Calculated distance to the site's neighbours and change in volume per atom of point defects in crystals that contain tin

The following table contains the distance to the site's neighbours and change in volume per atom of 9 point defects in crystals that contain tin. These values were obtained by calculation with PET-OMat-S, run in UPET.

| crystal | crystal structure | defect | mean distance to neighbours (Å) | change in volume (%) |
|---|---|---|---|---|
| Cu5Sn2Te7 | C2 | 10% In | 2.86 | 3.449 |
| Cu2HgSnS4 | I-42m | Sb-doped, cell of 32 atoms | 2.57 | 0.702 |
| Co3Sn2S2 | R-3m | Se-doped, cell of 28 atoms | 2.29 | 0.857 |
| SnSb | rock salt | Si-doped, cell of 32 atoms | 2.91 | −1.259 |
| Si4Ge3Sn5 | P3m1 | Sb-doped, cell of 36 atoms | 2.78 | 1.555 |
| SnSe | rock salt | 12.5% Bi | 3.04 | 0.837 |
| HfSn3Se8 | R-3m | N-doped, cell of 24 atoms | 2.20 | −3.457 |
| Ca2SnP2Cl2 | Pm | 25% Si | 2.51 | 2.036 |
| SiSn9 | R3m | 11.1% Al | 2.69 | −4.015 |

Across these crystals, the change in volume per atom varied without any evident pattern with respect to the distance to the site's neighbours. Of the crystals in the table, Cu5Sn2Te7 with 10% In had the largest change in volume per atom, at 3.449 %, and SiSn9 with 11.1% Al the smallest, at −4.015 %.